Calculation setup: MACE-MPA-0, code MACE. The table gives outward shift of the neighbours, maximum shift of a host atom and defect formation energy for 12 point defects in crystals that contain silicon.

<table>
<tr><th>crystal</th><th>crystal structure</th><th>defect</th><th>mean outward shift of neighbours (Å)</th><th>max. shift of a host atom (Å)</th><th>defect formation energy (eV)</th></tr>
<tr><td>TaAlSi2O8</td><td>I-4m2</td><td>Si vacancy (site 2 of 2), cell of 23 atoms</td><td>-0.274</td><td>1.3</td><td>11.04</td></tr>
<tr><td>SiC</td><td>P6_3mc</td><td>C-on-Si antisite (site 3 of 3), cell of 48 atoms</td><td>-0.196</td><td>0.2</td><td>4.73</td></tr>
<tr><td>MoSi3C4</td><td>Cm</td><td>C-on-Si antisite (site 5 of 6), cell of 32 atoms</td><td>-0.209</td><td>0.3</td><td>4.15</td></tr>
<tr><td>Si3Ge3N8</td><td>R-3m</td><td>N vacancy (next to 1 Ge and 3 Si), cell of 27 atoms</td><td>0.027</td><td>0.2</td><td>3.96</td></tr>
<tr><td>Si2Ge</td><td>C2/m</td><td>Si vacancy (site 2 of 4), cell of 35 atoms</td><td>-0.248</td><td>0.3</td><td>2.19</td></tr>
<tr><td>MoSiC2</td><td>P-4m2</td><td>Si-on-C antisite, cell of 32 atoms</td><td>0.350</td><td>0.5</td><td>1.75</td></tr>
<tr><td>Si5Ge5Sn4</td><td>Cm</td><td>Sn-on-Ge antisite (site 3 of 5), cell of 28 atoms</td><td>0.124</td><td>0.2</td><td>0.09</td></tr>
<tr><td>Si9Ge</td><td>Cm</td><td>Ge-on-Si antisite (site 2 of 9), cell of 30 atoms</td><td>0.034</td><td>0.0</td><td>0.05</td></tr>
<tr><td>SiGe15</td><td>Pm</td><td>Si-on-Ge antisite (site 8 of 15), cell of 32 atoms</td><td>-0.051</td><td>0.1</td><td>0.05</td></tr>
<tr><td>Si3Sn2</td><td>R3m</td><td>Sn-on-Si antisite (site 6 of 6), cell of 30 atoms</td><td>0.156</td><td>0.2</td><td>-0.61</td></tr>
<tr><td>HfSi3O8</td><td>C2/m</td><td>Hf-on-Si antisite (site 1 of 2), cell of 24 atoms</td><td>0.168</td><td>0.2</td><td>-1.19</td></tr>
<tr><td>SiGe4C</td><td>P3m1</td><td>Si-on-C antisite, cell of 24 atoms</td><td>0.356</td><td>0.4</td><td>-1.54</td></tr>
</table>

Of all entries, the Si-on-C antisite in SiGe4C has the largest outward shift of the neighbours, at 0.356 Å. The Si vacancy in TaAlSi2O8 has the smallest, at -0.274 Å. Sorting by outward shift of the neighbours roughly reverses the order by defect formation energy, with a larger outward shift of the neighbours usually meaning a lower defect formation energy. The tendency breaks for the Si-on-C antisite in MoSiC2 and the Ge-on-Si antisite in Si9Ge. Although the outward shift of the neighbours of the Si-on-C antisite in MoSiC2 (0.350 Å) is larger than that of the Ge-on-Si antisite in Si9Ge (0.034 Å), the defect formation energy of the Si-on-C antisite in MoSiC2 (1.75 eV) is higher than that of the Ge-on-Si antisite in Si9Ge (0.05 eV).